The table below lists distance to the site's neighbours, maximum atomic spin moment and maximum gap near the Fermi level for 8 point defects in crystals that contain silicon, all calculated with r2SCAN in the unnamed plane-wave code.

```
crystal    crystal structure                      defect  mean distance to neighbours (Å)  max. spin moment of an atom (μB)  max. gap near the Fermi level (eV)
MgSiO3                  Cmcm   B-doped, cell of 60 atoms                            1.961                             0.505                                5.13
SiO2                   I-42d  Bi-doped, cell of 48 atoms                            2.096                             0.171                                4.16
Mg2SiSnO6                 R3  Sb-doped, cell of 40 atoms                            2.103                             0.145                                2.95
SnSiO4                   I-4  Sb-doped, cell of 30 atoms                            1.954                             0.106                                2.63
SiGeO4                  Cmmm   N-doped, cell of 24 atoms                            1.860                             0.612                                2.30
SiS2                       –             6.25% Ga, sheet                            2.419                             0.066                                1.59
SiC                 wurtzite  Cu-doped, cell of 72 atoms                            2.004                             0.620                                1.54
TiSiC2                   R3m   P-doped, cell of 48 atoms                            2.328                             0.101                                0.64
```

SiS2 with 6.25% Ga comes out on top for distance to the site's neighbours with 2.419 Å, while N-doped SiGeO4 sits at the bottom with 1.860 Å. Sorting by maximum atomic spin moment mostly sorts by distance to the site's neighbours in reverse: crystals with a larger maximum atomic spin moment generally show a smaller distance to the site's neighbours. Compare Bi-doped SiO2 with Sb-doped SnSiO4: Bi-doped SiO2 has the larger maximum atomic spin moment, 0.171 μB against 0.106 μB, and still its distance to the site's neighbours is larger, 2.096 Å against 1.954 Å. Averaged over the 5 crystals that contain oxygen, the distance to the site's neighbours is 1.995 Å. The others average 2.250 Å.